## Calculated ionisation energy, electron affinity and band gap of single layers

For 14 single layers, we calculated the ionisation energy, electron affinity and band gap with WC, using Quantum ESPRESSO. The results are collected in the table below. The calculations start from structures that had been relaxed with PBE.

| crystal | ionisation energy (eV) | electron affinity (eV) | band gap (eV) |
|---|---|---|---|
| PbO | 4.549 | 2.03 | 2.517 |
| As2Se2S | 5.621 | 3.77 | 1.854 |
| As2Se3 | 5.513 | 3.78 | 1.736 |
| CrCl3 | 6.626 | 4.96 | 1.663 |
| CrBr3 | 6.302 | 4.79 | 1.510 |
| MoSe2 | 5.433 | 3.97 | 1.460 |
| PtSn2S6 | 6.351 | 4.91 | 1.439 |
| PtSe2 | 5.784 | 4.42 | 1.363 |
| CrI3 | 5.801 | 4.57 | 1.230 |
| CrI2Cl | 5.881 | 4.72 | 1.161 |
| VReS4 | 5.664 | 4.52 | 1.142 |
| ScBiSb2Te4Se2 | 5.302 | 4.43 | 0.868 |
| BiSbTe3 | 5.256 | 4.52 | 0.732 |
| Sc4Te3Se3 | 5.527 | 4.87 | 0.658 |

- Crystals with a larger electron affinity tend to have a higher ionisation energy as well, although the trend is not strict.
- Compared with As2Se2S, BiSbTe3 has a larger electron affinity (4.52 eV versus 3.77 eV) but an ionisation energy that is lower (5.256 eV versus 5.621 eV), contrary to the general tendency.
- A mean ionisation energy of 6.152 eV is found for the 4 crystals that contain chromium, compared with 5.500 eV for the rest.
- The ionisation energy ranges from 4.549 eV for PbO to 6.626 eV for CrCl3.